Density and volume per atom across a set of crystals that contain zinc

Each row of the table is one of 6 crystals that contain zinc, and the columns give the density and volume per atom. These values were obtained by calculation with PET-OMat-S+D3(BJ) in UPET.

| crystal | structure | density (g/cm³) | volume per atom (Å³) |
|---|---|---|---|
| MgZnHg6Te6SeS | R3m | 7.09 | 31.8 |
| ZnHgTeSe | Pmm2 | 6.84 | 28.7 |
| ZnHgTeSe | P3m1 | 6.82 | 28.8 |
| ZnSe | wurtzite | 5.28 | 22.7 |
| Mg4ZnCdAs4 | Pm | 4.69 | 20.3 |
| ZnGeP2 | Pna2_1 | 4.20 | 19.8 |

There is a tendency here, though not a strict law. A larger volume per atom generally goes with a higher density. Not every pair follows this rule. ZnHgTeSe (P3m1) has a larger volume per atom than ZnHgTeSe (Pmm2) (28.8 Å³ against 28.7 Å³), yet its density is lower: 6.82 g/cm³ against 6.84 g/cm³. A useful rule is that density equals the mean atomic mass over the volume per atom. Taking the mass in u and the volume in Å³, a factor of 1.6605 converts the result to g/cm³.